The bulk modulus, Young's modulus and density of crystals that contain chlorine

Calculated bulk modulus, Young's modulus and density are given for 14 crystals that contain chlorine. The calculations were done with PET-OMat-S in UPET. The mean atomic mass is fixed by the formula. It is not obtained from the calculations.

| crystal | structure | bulk modulus (GPa) | mean atomic mass (u) | Young's modulus (GPa) | density (g/cm³) |
|---|---|---|---|---|---|
| Li4PCl | R-3m | 23.2 | 15.7 | 39.5 | 1.42 |
| Na3LiBr2Cl2 | Cmm2 | 16.5 | 38.3 | 10.0 | 2.09 |
| Sc2TiS4Cl2 | I4/mmm | 42.9 | 37.4 | 55.9 | 2.15 |
| Cs2KLiCl4 | P4mm | 11.2 | 56.7 | 10.3 | 2.58 |
| K3Cd2Cl7 | I4/mmm | 23.1 | 49.2 | 24.2 | 2.70 |
| CsLiCl2 | P4/nmm | 16.5 | 52.7 | 17.0 | 2.96 |
| Cs4NbBiCl12 | R-3m | 4.6 | 69.9 | 6.6 | 3.12 |
| CsLaCl4 | R-3m | 21.1 | 68.9 | 23.7 | 3.30 |
| ScAlBr4Cl2 | P-1 | 24.1 | 57.8 | 48.0 | 3.60 |
| ScAlBr5Cl | P1 | 23.9 | 63.4 | 47.6 | 3.84 |
| Li3AuCl4 | I4/mmm | 31.7 | 44.9 | 27.2 | 3.90 |
| NaAuCl2 | P4/mmm | 35.8 | 72.7 | 13.6 | 5.41 |
| LuTaP2Cl2 | R-3m | 55.8 | 81.5 | 46.1 | 6.31 |
| La3In4Cl | I4/mcm | 49.8 | 113.9 | 79.1 | 6.64 |

The bulk modulus and the Young's modulus tend to rise together. A higher bulk modulus is mostly found with a higher Young's modulus. One exception is NaAuCl2 compared with Li4PCl: NaAuCl2 has the higher bulk modulus of the two (35.8 GPa against 23.2 GPa), yet its Young's modulus is lower (13.6 GPa against 39.5 GPa). The crystals that contain caesium number 4. A mean Young's modulus of 14.4 GPa is found for them, against 39.1 GPa for the rest. At the top of the range in Young's modulus stands La3In4Cl, with 79.1 GPa. At the bottom stands Cs4NbBiCl12, with 6.6 GPa.